Calculated minimum direct gaps of crystals that contain hafnium

For 6 crystals that contain hafnium, the minimum direct gaps were calculated with DD-RSH-CAM using VASP 6.6.1. The results are collected in the following table. The atomic positions and cell parameters were fixed at the result of a preceding relaxation with PBEsol. The mean atomic mass is obtained from the composition and does not depend on the calculations.

```
crystal    structure  mean atomic mass (u)  minimum direct gap (eV)
HfSi5N8          I-4                 30.78                     5.38
SrHfO3          R-3c                 62.82                     7.21
La2MgHfO6         R3                 57.66                     7.71
Lu2MgHfO6         R3                 64.87                     7.86
MgSc2HfO6         R3                 38.87                     8.11
MgHfAl2O6         R3                 35.28                     8.63
```

The largest minimum direct gap in the table belongs to MgHfAl2O6 (8.63 eV), the smallest to HfSi5N8 (5.38 eV). In this table, the minimum direct gap shows no clear dependence on the mean atomic mass.